**A table of calculated maximum atomic spin moment, density of states near the Fermi level and substitution energy for manganese-doped crystals**

The table lists the maximum atomic spin moment, density of states near the Fermi level and substitution energy of 10 manganese-doped crystals, calculated with PBEsol in VASP 6.6.1.

| crystal | crystal structure | defect | max. spin moment of an atom (μB) | DOS within 0.4 eV of the Fermi level (states/eV per atom) | substitution energy (eV) |
|---|---|---|---|---|---|
| Nb2W2CN3 | Pm | Mn-doped, cell of 24 atoms | 2.39 | 0.198 | 0.397 |
| Al7Co | P-1 | Mn-doped, cell of 32 atoms | 2.40 | 0.482 | 0.426 |
| W | Pm-3n | Mn-doped, cell of 32 atoms | 1.15 | 0.490 | 0.201 |
| ScCd3 | P6_3/mmc | Mn-doped, cell of 24 atoms | 3.70 | 0.566 | 2.026 |
| BaTi2As2O | P4/mmm | Mn-doped, cell of 24 atoms | 2.75 | 0.587 | 2.125 |
| Ti6Ni16Ge7 | Fm-3m | Mn-doped, cell of 29 atoms | 3.53 | 0.730 | 1.671 |
| Ti3Al5Co4 | Pm | Mn-doped, cell of 24 atoms | 2.82 | 0.733 | 1.100 |
| FeNiCu | P3m1 | Mn-doped, cell of 27 atoms | 2.52 | 0.896 | 0.266 |
| Fe3C | Pnma | Mn-doped, cell of 32 atoms | 1.84 | 1.025 | -0.067 |
| Fe3Ni | Fm-3m | Mn-doped, cell of 32 atoms | 2.61 | 1.166 | 0.211 |

Crystals with a larger maximum atomic spin moment mostly showed a higher substitution energy as well. The comparison of Mn-doped Ti6Ni16Ge7 with Mn-doped BaTi2As2O ran counter to this: a maximum atomic spin moment of 3.53 μB against 2.75 μB came with a substitution energy of 1.671 eV against 2.125 eV, so the substitution energy of Mn-doped Ti6Ni16Ge7 was lower. Mn-doped Fe3Ni and Mn-doped Nb2W2CN3 also departed from the trend. Although the maximum atomic spin moment of Mn-doped Fe3Ni (2.61 μB) was larger than that of Mn-doped Nb2W2CN3 (2.39 μB), the substitution energy of Mn-doped Fe3Ni was lower, at 0.211 eV compared with 0.397 eV. The calculations placed Mn-doped BaTi2As2O at the top of the range in substitution energy, with 2.125 eV, and Mn-doped Fe3C at the bottom, with -0.067 eV.

All defects were neutral. Defect energies were calculated with the pure elements as the source and sink of exchanged atoms.